The table covers 18 crystals that contain sodium. Their density and band gap were obtained from calculations with PBE in VASP. The mean atomic mass is not a result of the calculations. It follows from the formula.

```
crystal	density (g/cm³)	band gap (eV)	mean atomic mass (u)
NaCuH2O2 (P-4m2)	3.2	0.0	20
Ba3Na2Sr3 (R3m)	2.7	0.0	90
NaSb (zinc blende)	2.8	0.0	72
Na2AgSbO4 (P-6m2)	4.6	0.0	42
Na2Au (I4/mcm)	5.2	0.0	81
NaGa3 (Fm-3m)	4.8	0.0	58
Na2NCl (P-6m2)	2.0	0.0	24
NaCuHgI4 (P222)	4.5	0.9	114
NaYZnN2 (I4mm)	4.4	0.9	41
Na2AlGaO4 (P-3m1)	3.5	1.3	26
Na2NiF6 (Fm-3m)	3.2	1.5	24
NaMn2InS4 (I-42m)	3.3	1.6	47
NaLaTeSe (R3m)	4.8	1.7	92
RbNa3H4 (Pm-3m)	1.8	2.6	20
Cs2Na2Sb2O5 (Cm)	3.7	2.7	58
NaZnF3 (cubic perovskite)	3.6	3.2	29
Na2SeO4 (Fddd)	3.1	3.3	27
NaInSi2O6 (C2/c)	4.0	3.5	29
```

Sorting by band gap leaves the mean atomic mass without a recognizable pattern.